### Crystals that contain strontium: band gap and formation energy

Let's look at 9 crystals that contain strontium. We use GPAW with r2SCAN to calculate their band gap and formation energy, and the table sums them up. The formula alone fixes the mean atomic mass, so that column needs no calculation.

| crystal | structure | mean atomic mass (u) | band gap (eV) | formation energy (eV/atom) |
|---|---|---|---|---|
| SrCaZr2O6 | Imm2 | 41 | 4.31 | -3.58 |
| RbSrCO3F | P-6m2 | 36 | 4.79 | -2.61 |
| BaSr2Sn3O9 | P4/mmm | 54 | 1.93 | -2.46 |
| Sr2In2O5 | Ima2 | 54 | 1.44 | -2.35 |
| Sr4Te3S | Pm-3m | 96 | 2.31 | -2.08 |
| K2Sr8Si3S5 | Fmm2 | 57 | 0.00 | -1.18 |
| BaSrZnP2 | Cmc2_1 | 70 | 0.93 | -1.11 |
| BaSrPb4 | P2/m | 176 | 0.00 | -0.60 |
| SrCu2Sb2 | P4/nmm | 92 | 0.00 | -0.51 |

Among these crystals, 4 contain oxygen. Their band gap averages 3.12 eV, compared with 0.65 eV for the others. Formation energy and band gap tend to pull in opposite directions here: a higher formation energy usually comes with a smaller band gap. One exception shows up with RbSrCO3F and SrCaZr2O6: RbSrCO3F has the higher formation energy (-2.61 eV/atom against -3.58 eV/atom), and still its band gap is larger, 4.79 eV against 4.31 eV.

Keep in mind that calculations like these cannot show whether every one of these crystals can be made. Some exist only on paper.